Densities of states near the Fermi level for a set of crystals of the CsCl type that contain copper

The table lists the densities of states near the Fermi level of 6 crystals of the CsCl type that contain copper, calculated with LDA in FLEUR. The calculations used crystal structures that had been relaxed with PBE. The column of mean atomic masses follows from the formulas and requires no calculation of the crystals.

| crystal | mean atomic mass (u) | DOS within 0.2 eV of the Fermi level (states/eV per atom) |
|---|---|---|
| BaCu | 100 | 0.983 |
| InCu | 89 | 0.408 |
| ZrCu | 77 | 1.415 |
| YCu | 76 | 0.602 |
| ZnCu | 64 | 0.253 |
| AlCu | 45 | 0.344 |

In general, the density of states near the Fermi level is higher where the mean atomic mass is higher. An exception is BaCu: its mean atomic mass is higher than that of ZrCu (100 u against 77 u), yet its density of states near the Fermi level is lower (0.983 states/eV per atom against 1.415 states/eV per atom).

Among the listed crystals, the density of states near the Fermi level is highest for ZrCu (1.415 states/eV per atom) and lowest for ZnCu (0.253 states/eV per atom). The mean atomic mass is almost equal for ZrCu and YCu, at 77 u and 76 u. The density of states near the Fermi level, in contrast, is 1.415 states/eV per atom for ZrCu and 0.602 states/eV per atom for YCu.